## Computed values of formation energy, mean nearest-neighbour distance and Young's modulus, crystals that contain antimony

The table below lists 9 crystals that contain antimony with their formation energy, mean nearest-neighbour distance and Young's modulus. All values were calculated with PBEsol in the unnamed code.

| crystal | structure | formation energy (eV/atom) | mean nearest-neighbour distance (Å) | Young's modulus (GPa) |
|---|---|---|---|---|
| La4Pt4BiSb3 | P-43m | -1.1106 | 2.924 | 90.2 |
| PtSnSb | Pmn2_1 | -0.4734 | 2.654 | 93.1 |
| Al5Sb2As3 | Imm2 | -0.2896 | 2.496 | 87.8 |
| Ga4SbAsP2 | I-4 | -0.2870 | 2.406 | 109.3 |
| AlGa2Cd3Sb3Te3 | Cm | -0.2240 | 2.690 | 55.4 |
| In6SbAsP4 | C222 | -0.1597 | 2.584 | 72.2 |
| In3SbAs2 | Cmc2_1 | -0.1378 | 2.668 | 60.3 |
| Al5Ga3Sb4As4 | Cm | -0.0693 | 2.521 | 76.4 |
| Ta2AgSb3 | P-4m2 | -0.0041 | 2.826 | 183.6 |

The Young's modulus is highest for Ta2AgSb3 (183.6 GPa) and lowest for AlGa2Cd3Sb3Te3 (55.4 GPa). In this table, the formation energy and the Young's modulus show no clear relation.